Maximum gap near the Fermi level and maximum atomic spin moment of point defects in crystals that contain oxygen

This table covers 6 point defects in crystals that contain oxygen. For each one it gives the maximum gap near the Fermi level and maximum atomic spin moment. We calculated these with r2SCAN+D3(BJ), using the unnamed code. Before these calculations, the structures had been relaxed with a different method, HSE06.

```
crystal,crystal structure,defect,max. gap near the Fermi level (eV),max. spin moment of an atom (μB)
CaAl2O4,P2_1/m,"Ag-doped, cell of 28 atoms",3.7,0.4
LiNbO3,R3c,"Se-doped, cell of 40 atoms",2.0,0.1
KZn2BBr2O3,R32,"As-doped, cell of 36 atoms",1.9,0.2
InAgSe2O8,C2/m,"F-doped, cell of 48 atoms",1.5,0.4
CaTa4O11,P6_322,"P-doped, cell of 32 atoms",1.3,0.5
SrRuTeO6,P312,"O vacancy, cell of 26 atoms",0.6,1.3
```

The maximum gap near the Fermi level and the maximum atomic spin moment tend to move in opposite directions. A crystal with a larger maximum gap near the Fermi level usually has a smaller maximum atomic spin moment. Ag-doped CaAl2O4 does not fit the trend when compared with As-doped KZn2BBr2O3. It has the larger maximum gap near the Fermi level of the two (3.7 eV and 1.9 eV). However, its maximum atomic spin moment is larger (0.4 μB and 0.2 μB). The largest maximum gap near the Fermi level belongs to Ag-doped CaAl2O4, with 3.7 eV. The smallest maximum gap near the Fermi level belongs to the O vacancy in SrRuTeO6, with 0.6 eV.